I computed the maximum zone-centre phonon frequency without LO shift, band gap and density of 8 crystals that contain tellurium at the r2SCAN level with the unnamed code, and the table below summarizes the values.

| crystal | max. phonon at Γ, no LO shift (cm⁻¹) | band gap (eV) | density (g/cm³) |
|---|---|---|---|
| Mg5Te2S3 (R3m) | 396 | 2.0 | 2.93 |
| Zn2TeS (R3m) | 296 | 0.8 | 5.03 |
| Ga3CuP2Te2 (P-4m2) | 348 | 0.6 | 5.20 |
| MgCd4Te3Se2 (R3m) | 301 | 0.8 | 5.23 |
| Zn5Cd2Te7 (R3m) | 196 | 1.4 | 5.63 |
| Zn2CdHg2Te5 (Imm2) | 177 | 0.5 | 6.54 |
| HgPbTeSe (P3m1) | 150 | 0.4 | 6.71 |
| Hg2TeSe (P3m1) | 158 | 0.0 | 7.75 |

The smallest band gap in this set is that of Hg2TeSe (0.0 eV), and the largest is that of Mg5Te2S3 (2.0 eV). There is a general tendency for the band gap to be smaller when the density is higher. This does not hold for Zn5Cd2Te7 and Ga3CuP2Te2. Although the density of Zn5Cd2Te7 is higher (5.63 g/cm³ compared with 5.20 g/cm³), its band gap of 1.4 eV is larger than the 0.6 eV of Ga3CuP2Te2. Whether all of these crystals can be prepared is not something these calculations show. Several exist only as hypothetical structures.